## Table of defect formation energy and maximum shift of a host atom for oxygen interstitials in crystals that contain oxygen

For 8 oxygen interstitials in crystals that contain oxygen, defect formation energy and maximum shift of a host atom were calculated with r2SCAN+D3(BJ)-ATM using the unnamed plane-wave code. The results are given below.

| crystal | crystal structure | defect | defect formation energy (eV) | max. shift of a host atom (Å) |
|---|---|---|---|---|
| GeO2 | P3_221 | O interstitial, cell of 28 atoms | 2.02 | 0.9 |
| ScInSiGeO7 | P1 | O interstitial, cell of 34 atoms | 1.53 | 0.9 |
| CdO | P4_2/mnm | O interstitial, cell of 33 atoms | 0.89 | 0.9 |
| Ga4CdO7 | C2/c | O interstitial, cell of 25 atoms | 1.65 | 0.8 |
| GeSnO4 | Cmmm | O interstitial, cell of 25 atoms | 2.18 | 0.7 |
| AlGa2InO6 | R3 | O interstitial, cell of 41 atoms | 2.47 | 0.7 |
| Ba2IrO4 | I4/mmm | O interstitial, cell of 36 atoms | 1.31 | 0.3 |
| Sr3GeO5 | P-43m | O interstitial, cell of 37 atoms | -0.24 | 0.1 |

Of all entries, the O interstitial in AlGa2InO6 has the highest defect formation energy, 2.47 eV, and the O interstitial in Sr3GeO5 the lowest, -0.24 eV. No clear relation between maximum shift of a host atom and defect formation energy is seen in this table.